Computed linear thermal expansion coefficient at 300 K, heat capacity at 300 K, Grüneisen parameter and Debye temperature of selected crystals of space group P-4m2

The table lists the linear thermal expansion coefficient at 300 K, heat capacity at 300 K, Grüneisen parameter and Debye temperature of 13 crystals of space group P-4m2, calculated with PET-OMAD-S in UPET 0.3.1.

```
crystal     linear thermal expansion at 300 K (×10⁻⁶/K)  isobaric heat capacity at 300 K (J/(K·mol of atoms))  Grüneisen parameter at 300 K  elastic Debye temperature (K)
Al3InSb4                                              3                                                 23.17                          0.31                         252.72
GaBN2                                                 4                                                 14.27                          0.99                         909.51
MgZnS2                                                5                                                 22.31                          0.55                         332.91
Ga3InP4                                               5                                                 22.25                          0.65                         354.92
Zn2SO                                                 5                                                 21.68                          0.69                         364.74
InBSb2                                                6                                                 22.46                          0.69                         239.29
MgZnSe2                                               6                                                 23.43                          0.64                         245.40
GaIn3As4                                              8                                                 23.86                          0.83                         239.02
MgZnTe2                                               8                                                 23.87                          0.73                         197.71
ZrHfNi2Sn2                                            9                                                 23.83                          1.55                         343.41
ZrTiNi2Sn2                                            9                                                 23.59                          1.55                         380.58
Li2Zn2AsP                                            16                                                 22.61                          1.28                         430.03
Mg2Cu2SnSb                                           18                                                 24.31                          1.81                         314.25
```

Where the linear thermal expansion coefficient at 300 K is larger, the Grüneisen parameter is usually larger too. MgZnSe2 runs against this: its linear thermal expansion coefficient at 300 K is larger than that of GaBN2 (6 ×10⁻⁶/K against 4 ×10⁻⁶/K), yet its Grüneisen parameter is smaller (0.64 against 0.99). MgZnS2 5 ×10⁻⁶/K, MgZnSe2 6 ×10⁻⁶/K, MgZnTe2 8 ×10⁻⁶/K: one element replaced down the group, the linear thermal expansion coefficient at 300 K up at each step.